The table lists outward shift of the neighbours, density of states near the Fermi level, maximum shift of a host atom and defect formation energy for 11 point defects in crystals that contain silver, calculated with PBEsol in the unnamed code.

```
crystal       crystal structure                                                                   defect  mean outward shift of neighbours (Å)  DOS within 0.4 eV of the Fermi level (states/eV per atom)  max. shift of a host atom (Å)  defect formation energy (eV)
TaAgS3                     Cmcm                                             Ta vacancy, cell of 29 atoms                                 0.106                                                       0.32                           0.48                           5.7
CrAg2O2                   P-3m1                                      Ag-on-Cr antisite, cell of 35 atoms                                 0.329                                                       0.36                           0.34                           5.2
CsAgF3                   I4/mcm                                             Cs vacancy, cell of 29 atoms                                 0.035                                                       0.22                           0.11                           4.9
Ag5Pb2O6                  P-31m                                      Ag-on-Pb antisite, cell of 26 atoms                                 0.011                                                       0.20                           0.33                           2.9
Rb2AgPdF6                I4/mmm                                              F vacancy, cell of 29 atoms                                -0.196                                                       0.22                           0.26                           2.7
ZnCuAgPt                   Pmm2                                             Zn vacancy, cell of 31 atoms                                -0.031                                                       0.35                           0.09                           1.4
In4AgSbSe8                  R3m                        Sb-on-In antisite (4-fold site), cell of 28 atoms                                 0.094                                                       0.10                           0.23                           1.1
AgSnBi                     R-3m                                      Ag-on-Sn antisite, cell of 24 atoms                                -0.093                                                       0.27                           0.21                           0.5
Cu2Ag10Sn3Sb                 Pm                        Sb-on-Sn antisite (site 3 of 3), cell of 32 atoms                                 0.019                                                       0.24                           0.04                           0.3
Al2CoAg                  P4/mmm                                      Co-on-Ag antisite, cell of 32 atoms                                -0.064                                                       0.42                           0.08                          -0.1
TiTaAl3Ag3                 Pmm2  Ta-on-Ag antisite (next to 4 Ag, 6 Al, 2 Ta and 2 Ti), cell of 32 atoms                                -0.005                                                       0.68                           0.13                          -0.3
```

- The maximum shift of a host atom ranges from 0.04 Å for the Sb-on-Sn antisite in Cu2Ag10Sn3Sb to 0.48 Å for the Ta vacancy in TaAgS3.
- On the whole, defect formation energy and maximum shift of a host atom rise together in this table: where the defect formation energy is higher, the maximum shift of a host atom is mostly larger too.
- A departure from this pattern is seen for the Cs vacancy in CsAgF3 and the Sb-on-In antisite in In4AgSbSe8. Their defect formation energies are 4.9 eV and 1.1 eV, so the Cs vacancy in CsAgF3 has the higher defect formation energy, but the maximum shifts of a host atom are 0.11 Å and 0.23 Å, so the maximum shift of a host atom of the Cs vacancy in CsAgF3 is smaller.

All defects considered here are neutral. Their energies refer to atoms exchanged with the pure elements.